### Calculated density, elastic constant C11 and elastic constant C13 for crystals of space group R3m

The table lists the density, elastic constant C11 and elastic constant C13 of 14 crystals of space group R3m, calculated with PET-OMat-S in UPET 0.3.1.

| crystal | density (g/cm³) | C11 (GPa) | C13 (GPa) |
|---|---|---|---|
| AlGa6P4N3 | 4.3 | 163 | 47.94 |
| Cu5SeS4 | 4.8 | 94 | 69.08 |
| PtGeTeS | 8.6 | 111 | 57.72 |
| AlGa6Sb4As3 | 5.0 | 94 | 23.83 |
| YSc2Ga2N5 | 5.6 | 338 | 83.04 |
| GdB3C3 | 5.4 | 249 | 153.03 |
| SiGe4SnN8 | 6.2 | 442 | 78.00 |
| Fe2CoNi2 | 8.6 | 278 | 82.07 |
| MgRuAs2 | 4.8 | 56 | 59.01 |
| LiGaTe2 | 4.5 | 45 | 10.91 |
| YNbCS | 5.9 | 246 | 95.30 |
| In4BAs2P3 | 4.8 | 65 | 35.99 |
| CrWMoC2 | 10.7 | 407 | 219.61 |
| CoNi3N | 7.8 | 179 | 165.57 |

In most cases, a crystal with a higher elastic constant C11 also has a higher density. YSc2Ga2N5 goes against this tendency. Its elastic constant C11 is higher than that of PtGeTeS (338 GPa against 111 GPa), yet its density, 5.6 g/cm³, is lower than the 8.6 g/cm³ of PtGeTeS. Splitting the table, the 4 crystals that contain gallium give a mean density of 4.8 g/cm³ and the remaining ones 6.8 g/cm³.